**Single layers that contain sulfur and their density of states near the Fermi level and mean nearest-neighbour distance**

The density of states near the Fermi level and mean nearest-neighbour distance of 19 single layers that contain sulfur were calculated with r2SCAN in the unnamed code, and the results are collected in the following table.

```
crystal      DOS within 0.2 eV of the Fermi level (states/eV per atom)  mean nearest-neighbour distance (Å)
VWS4                                                             0.432                                2.365
PtMoS4                                                           0.755                                2.400
NbWTe3S                                                          0.399                                2.573
TiNbS4                                                           0.200                                2.458
NbSnS4                                                           0.449                                2.501
NbSeS                                                            0.920                                2.520
Ga2TeSeS                                                         0.229                                2.542
Ti2ReMoSeS7                                                      0.184                                2.405
In2TeSeS                                                         0.171                                2.716
W2MoSn2S10                                                       0.230                                2.438
ZrVS4                                                            0.312                                2.434
ReWSe2S2                                                         0.481                                2.428
MoSnS4                                                           0.376                                2.445
TaSnS4                                                           0.406                                2.489
VWSe2S2                                                          0.486                                2.407
HfWTe3S                                                          0.399                                2.608
TaSeS                                                            0.792                                2.514
VSnS4                                                            0.203                                2.438
SnTeS                                                            0.257                                2.732
```

A comparison of the mean nearest-neighbour distance and density of states near the Fermi level columns reveals no consistent trend. For PtMoS4 and Ti2ReMoSeS7, the mean nearest-neighbour distance is almost the same (2.400 Å versus 2.405 Å), whereas the density of states near the Fermi level differs clearly (0.755 states/eV per atom versus 0.184 states/eV per atom).